**Crystals of space group P6_3mc, electronic permittivity and band gap**

This table holds calculated electronic permittivity and band gap for 7 crystals of space group P6_3mc. The method was PBE, and the program was Quantum ESPRESSO 7.5.

| crystal | electronic relative permittivity | band gap (eV) |
|---|---|---|
| CdHSeCl | 4.2 | 1.7 |
| GeSiC2 | 7.5 | 1.8 |
| ZnS | 5.9 | 2.0 |
| CdHClO | 3.5 | 2.4 |
| AsH4F | 1.6 | 4.9 |
| PH4F | 2.1 | 5.4 |
| H4NF | 1.8 | 5.9 |

At the ends of the electronic permittivity range stand AsH4F, with 1.6, and GeSiC2, with 7.5. Broadly, electronic permittivity falls as band gap rises.

GeSiC2 and CdHSeCl go against this tendency. The band gap of GeSiC2 is 1.8 eV and that of CdHSeCl is 1.7 eV, but the electronic permittivity of GeSiC2, 7.5, is higher than that of CdHSeCl, 4.2. The electronic permittivity averages 1.8 among the 3 crystals that contain fluorine and 5.3 among the rest.

Measured band gaps are usually larger than those calculated with PBE.